## Computed maximum atomic spin moment and band gap on the k-point mesh of crystals that contain oxygen

For 14 crystals that contain oxygen, the table gives the maximum atomic spin moment and band gap on the k-point mesh, as calculated with r2SCAN in VASP 6.6.1. The crystal structures were relaxed beforehand with PBE+U. Gaps under 0.1 eV are given as zero. Unlike the other columns, the mean atomic mass is not a result of the calculations but of the formula. Whether each of these crystals can actually be made is not established by the calculations, and some are known only on paper.

| crystal | structure | mean atomic mass (u) | max. spin moment of an atom (μB) | gap on the k-point mesh (eV) |
|---|---|---|---|---|
| NiGe2Pb2O7 | P2_12_12 | 60.86 | 1.69 | 1.81 |
| CsMnTlO2 | C2/m | 84.85 | 4.32 | 1.50 |
| Fe2GeO5 | Cmc2_1 | 33.04 | 4.03 | 1.38 |
| Ba3CoRuO6 | C2/c | 60.73 | 2.65 | 0.73 |
| ScV2SbO6 | R3 | 36.46 | 2.51 | 0.57 |
| Cr2AuBiO6 | R3 | 60.59 | 2.83 | 0.28 |
| RbCrPbO4 | Pnma | 58.38 | 0.97 | 0.19 |
| Ca4ZrCr3O12 | Cmmm | 29.98 | 2.06 | 0.00 |
| MgV8Fe3O16 | P-4m2 | 30.55 | 3.73 | 0.00 |
| BaYMn2O6 | C2/m | 43.21 | 3.42 | 0.00 |
| MnAlTl2O4 | Imma | 69.33 | 4.46 | 0.00 |
| Rb2ZnFe2O4 | C2/c | 45.78 | 3.48 | 0.00 |
| Na2NiRe2O7 | Cmcm | 49.09 | 1.59 | 0.00 |
| NaV6Cu2O12 | P-3 | 30.84 | 1.64 | 0.00 |

No clear link between maximum atomic spin moment and mean atomic mass is visible here. Of the crystals, 3 contain manganese. Their mean maximum atomic spin moment is 4.07 μB, against 2.47 μB for the others.